## Results for point defects in crystals that contain calcium: defect formation energy and maximum shift of a host atom

Below are 14 point defects in crystals that contain calcium. For each, the defect formation energy and maximum shift of a host atom were calculated. The calculations used SevenNet-0 in SevenNet.

| crystal | crystal structure | defect | defect formation energy (eV) | max. shift of a host atom (Å) |
|---|---|---|---|---|
| Ca6MnN5 | P6_3/mcm | Ca interstitial, cell of 25 atoms | 1.6 | 2.04 |
| CaHfO2F2 | R3m | Hf interstitial, cell of 25 atoms | 6.9 | 0.73 |
| Rb2Ca2SbAs | P4mm | Rb interstitial, +1.5% biaxial strain in the (001) plane, cell of 25 atoms | 0.4 | 0.63 |
| CaF2 | Pnma | Ca vacancy, cell of 23 atoms | 1.3 | 0.40 |
| CaIrO3 | Cmcm | B interstitial, cell of 31 atoms | −1.7 | 0.39 |
| CaZrNb2O8 | C2 | O vacancy (site 1 of 4), cell of 23 atoms | 5.4 | 0.39 |
| CaSi2 | P4_332 | Ca vacancy, cell of 23 atoms | 0.6 | 0.30 |
| CaLi4MgSi2 | R3m | Ca-on-Li antisite (next to 3 Li and 3 Si), cell of 32 atoms | 0.1 | 0.28 |
| Ca2BrN | R-3m | N vacancy, +2.25% biaxial strain in the (0001) plane, cell of 27 atoms | 2.9 | 0.24 |
| CaSeO4 | I4_1/a | O vacancy, cell of 23 atoms | 0.8 | 0.24 |
| SrCa2F6 | I4/mmm | Sr vacancy, cell of 35 atoms | 12.9 | 0.23 |
| CaH2 | Pnma | H vacancy (11-fold site), cell of 23 atoms | −0.2 | 0.09 |
| Ca6SiBiN2 | Fm-3m | Bi-on-Si antisite, cell of 40 atoms | −1.5 | 0.05 |
| Ca4Te3Se | Pm-3m | Te-on-Ca antisite (next to 6 Te), cell of 32 atoms | 3.9 | 0.03 |

The defect formation energy and the maximum shift of a host atom are not clearly related here. The crystals that contain nitrogen number 3. They have a mean maximum shift of a host atom of 0.78 Å. For the rest it is 0.34 Å. Each defect is neutral. Its energy assumes that atoms go to or come from the pure elements.